For 14 crystals of space group I-42d we now have volume per atom and band gap, calculated at the PBEsol level in GPAW 26.7.0. They are all in the table.

| crystal | volume per atom (Å³) | band gap (eV) |
|---|---|---|
| ZrSe2 | 30.991 | 1.39 |
| CuGeP2 | 18.538 | 0.00 |
| GaInSb2 | 31.277 | 0.00 |
| MgZnSe2 | 24.210 | 1.88 |
| Ge2SiN4 | 10.827 | 2.48 |
| InCuO2 | 13.721 | 0.00 |
| NaInO2 | 15.642 | 1.44 |
| CuBO2 | 7.995 | 0.76 |
| KGaS2 | 25.010 | 2.50 |
| CuSiP2 | 17.638 | 0.00 |
| KGaSe2 | 28.383 | 1.73 |
| Y2AsPO8 | 26.186 | 4.48 |
| CuBTe2 | 21.034 | 1.05 |
| Mg2GeO4 | 12.158 | 3.21 |

The volume per atom runs from 7.995 Å³ for CuBO2 up to 31.277 Å³ for GaInSb2. We see no clear connection between band gap and volume per atom for these crystals.

With band gap values of 2.48 eV and 2.50 eV, Ge2SiN4 and KGaS2 are almost level, yet their volumes per atom differ clearly (10.827 Å³ against 25.010 Å³). Splitting the table: the 3 crystals that contain gallium average 28.223 Å³ in volume per atom, the rest 18.085 Å³. Usually the band gaps from PBEsol fall below the measured ones.